Mean nearest-neighbour distance, density and density of states near the Fermi level of crystals that contain tungsten

For 18 crystals that contain tungsten I calculated the mean nearest-neighbour distance, density and density of states near the Fermi level with r2SCAN, using VASP 6.6.1, and collected the results below.

| crystal | structure | mean nearest-neighbour distance (Å) | density (g/cm³) | DOS within 0.2 eV of the Fermi level (states/eV per atom) |
|---|---|---|---|---|
| ReWO6 | P4/mmm | 1.885 | 7.127 | 0.2 |
| Al3WN2 | Imm2 | 1.955 | 7.141 | 0.4 |
| VW2N3 | Amm2 | 2.138 | 13.111 | 0.5 |
| ZrTiW2N4 | I-4m2 | 2.153 | 11.153 | 0.5 |
| Nb4W2C3 | C2/m | 2.160 | 10.597 | 0.4 |
| W4MoN5 | P-6m2 | 2.180 | 14.625 | 0.5 |
| WN | WC type | 2.189 | 16.171 | 0.5 |
| HfWN2 | P4/mmm | 2.210 | 14.982 | 0.5 |
| TaWSiC | Pmm2 | 2.311 | 12.363 | 0.4 |
| Ni5IrWMo | Amm2 | 2.518 | 13.018 | 0.7 |
| AlFe2W | Heusler | 2.520 | 10.862 | 0.7 |
| PtW2 | fluorite | 2.621 | 16.859 | 1.2 |
| Ti3WSi2Ge2 | Pm | 2.635 | 7.149 | 0.5 |
| ReW3 | R-3m | 2.717 | 19.790 | 0.6 |
| TiW | Cmm2 | 2.718 | 11.852 | 1.3 |
| Ti2W5 | Fmmm | 2.735 | 15.029 | 0.8 |
| NbW | CsCl type | 2.797 | 13.640 | 0.6 |
| HfW | CsCl type | 2.875 | 16.449 | 1.5 |

On the whole, density of states near the Fermi level goes up with mean nearest-neighbour distance: where the mean nearest-neighbour distance is larger, the density of states near the Fermi level tends to be higher too. TaWSiC and VW2N3 go against this. TaWSiC has the larger mean nearest-neighbour distance of the two (2.311 Å against 2.138 Å), yet its density of states near the Fermi level is lower: 0.4 states/eV per atom against 0.5 states/eV per atom. PtW2 and Ti3WSi2Ge2 have nearly the same mean nearest-neighbour distance (2.621 Å and 2.635 Å) but clearly different values of density of states near the Fermi level: 1.2 states/eV per atom and 0.5 states/eV per atom. The mean nearest-neighbour distance runs from 1.885 Å for ReWO6 up to 2.875 Å for HfW.